This table holds layer spacing and band gap for 12 sheets that contain zirconium. The calculations used LDA as implemented in SIESTA.

| crystal | form | layer spacing (Å) | band gap (eV) |
|---|---|---|---|
| ZrNCl | 2 layers | 9.00 | 1.76 |
| Zr2BrN2Cl | 3 layers | 9.30 | 1.10 |
| ZrHf2S6 | 2 layers | 5.64 | 0.83 |
| ZrS2 | 3 layers | 5.61 | 0.76 |
| ZrSn3S8 | 2 layers | 5.58 | 0.54 |
| Zr2HfSe6 | 2 layers | 5.99 | 0.29 |
| ZrHfSe4 | 2 layers | 5.95 | 0.25 |
| ZrSe2 | 4 layers | 6.00 | 0.20 |
| ZrTiTe2Se2 | 2 layers | 6.24 | 0.00 |
| ZrHfTeSe3 | 2 layers | 6.18 | 0.00 |
| ZrSnTe2Se2 | 2 layers | 6.40 | 0.00 |
| ZrSnS4 | 2 layers | 5.59 | 0.00 |

ZrS2 and ZrSnS4 have nearly the same layer spacing (5.61 Å and 5.59 Å). Their band gap differs clearly: 0.76 eV against 0.00 eV. Sorted by layer spacing, the crystals show no clear pattern in band gap. For the 6 crystals that contain selenium, the band gap averages 0.12 eV. The remaining crystals average 0.83 eV.